The table below lists the mean nearest-neighbour distance and formation energy of 13 crystals that contain niobium, all calculated with LDA in SIESTA.

| crystal | structure | mean nearest-neighbour distance (Å) | formation energy (eV/atom) |
|---|---|---|---|
| Sc2TaNbAg4 | Pmm2 | 2.8142 | 0.07 |
| Nb3W | P2/m | 2.7589 | -0.03 |
| TaNb2W2 | I4/mmm | 2.7513 | -0.08 |
| NbGa2 | P6/mmm | 2.6114 | -0.16 |
| TaNbSi2 | P4/mmm | 2.5333 | -0.18 |
| Na2Nb3TeS6 | P-62m | 2.5120 | -1.36 |
| NbReSe3S | P3m1 | 2.5046 | -0.60 |
| TaNbP2 | Imm2 | 2.5005 | -1.08 |
| NbWTeS3 | P3m1 | 2.4823 | -0.90 |
| NbS2 | rutile | 2.4022 | -1.17 |
| NbW2CN2 | Cm | 2.1578 | -1.00 |
| Ti7NbC4 | R3m | 2.0814 | -0.71 |
| NbSb2O7F | Cmmm | 1.9756 | -2.00 |

Sc2TaNbAg4 has the largest mean nearest-neighbour distance in the table, at 2.8142 Å, and NbSb2O7F has the smallest mean nearest-neighbour distance, at 1.9756 Å. Crystals with a higher formation energy tend to have a larger mean nearest-neighbour distance as well, though not necessarily without exceptions. Compare Ti7NbC4 and Na2Nb3TeS6. Ti7NbC4 has the higher formation energy, -0.71 eV/atom against -1.36 eV/atom, yet the mean nearest-neighbour distance of Ti7NbC4, at 2.0814 Å, is smaller than the 2.5120 Å of Na2Nb3TeS6.